The data cover 10 crystals that contain nickel. For each one the table gives the Young's modulus, elastic constant C33 and elastic constant C44. We calculated them with EAM, using LAMMPS.

| crystal | structure | Young's modulus (GPa) | C33 (GPa) | C44 (GPa) |
|---|---|---|---|---|
| NiAu2Pd | P4/mmm | 109.27 | 175 | 62 |
| Fe5Ni | P-3m1 | 94.15 | 236 | 33 |
| Co2NiPt12 | I4/m | 210.11 | 355 | 100 |
| Co2NiAg | I4/mmm | 114.04 | 182 | 65 |
| FeCo2Ni4Pt | P4mm | 172.42 | 209 | 110 |
| Fe2CoNi | P-6m2 | 124.79 | 287 | 42 |
| Fe5Ni2Pt3 | P4/mmm | 129.31 | 178 | 100 |
| FeNiPdPt | P4/mmm | 152.79 | 193 | 87 |
| Fe6Co6NiPt | P4mm | 181.28 | 221 | 124 |
| Fe4Ni3Pt | I4/mmm | 135.26 | 195 | 96 |

As a rule of thumb, a higher Young's modulus comes with a higher elastic constant C44 in this table. Some crystals do not follow it. FeNiPdPt is an exception. Its Young's modulus is higher than that of Fe5Ni2Pt3 (152.79 GPa against 129.31 GPa). Yet its elastic constant C44 is lower: 87 GPa against 100 GPa. The elastic constant C44 is highest for Fe6Co6NiPt and lowest for Fe5Ni. The values are 124 GPa and 33 GPa. Of the crystals listed, 6 contain platinum. On average their elastic constant C44 is 103 GPa. The other crystals average 50 GPa.